## Band gaps of crystals that contain barium

I calculated the band gaps of 16 crystals that contain barium with revPBE+D3(BJ), using CP2K 2026.2, and collect the results in the table below. The crystal structures were relaxed beforehand with PBEsol. The mean atomic mass follows from the formula and does not depend on the calculations.

```
crystal          structure  band gap (eV)  mean atomic mass (u)
Ba8Sb4H2O           I4/mmm          0.610                106.91
BaSr3Si4N8              Cm          2.919                 39.04
Ba3SrSi4N8              Cm          3.027                 45.25
BaSr                  Cmmm          0.000                112.48
BaSiN2                Cmce          3.015                 48.36
Ba2MgInSiGe             Cm          0.000                 85.75
Ba5In4Te4S7           Imm2          1.337                 94.04
BaSrSi2N4           Cmc2_1          2.977                 42.14
Ba3Sn2Te7           I4/mmm          0.000                128.55
Ba8P4H2O            I4/mmm          0.738                 82.70
Ba8Bi4H2O           I4/mmm          0.500                130.17
Ba4Mg2In2Si3Ge        Fmm2          0.000                 82.04
Ba2MgInGe2            Pmm2          0.000                 93.17
Ba3B2As4        P2_12_12_1          1.401                 81.48
Ba4Mg2In2SiGe3        Fmm2          0.000                 89.46
Ba2Bi3                Immm          0.000                180.32
```

Although the mean atomic mass is almost equal for Ba5In4Te4S7 (94.04 u) and Ba2MgInGe2 (93.17 u), the band gap is 1.337 eV for the former and 0.000 eV for the latter. On the whole, the band gap falls as the mean atomic mass rises: where the mean atomic mass is higher, the band gap is mostly smaller. The trend breaks down for Ba8Sb4H2O relative to Ba4Mg2In2Si3Ge. Its mean atomic mass is higher, at 106.91 u against 82.04 u, but its band gap is larger, at 0.610 eV against 0.000 eV. The comparison of Ba8Bi4H2O with Ba2MgInSiGe runs against the tendency too: the mean atomic mass is higher for Ba8Bi4H2O (130.17 u) than for Ba2MgInSiGe (85.75 u), but the band gap of Ba8Bi4H2O (0.500 eV) is larger than the 0.000 eV I calculate for Ba2MgInSiGe. The mean band gap is 2.985 eV among the 4 crystals that contain nitrogen and 0.382 eV among those that do not.

I note that such calculations cannot tell whether each of these crystals can actually be made, and some exist only as hypothetical structures.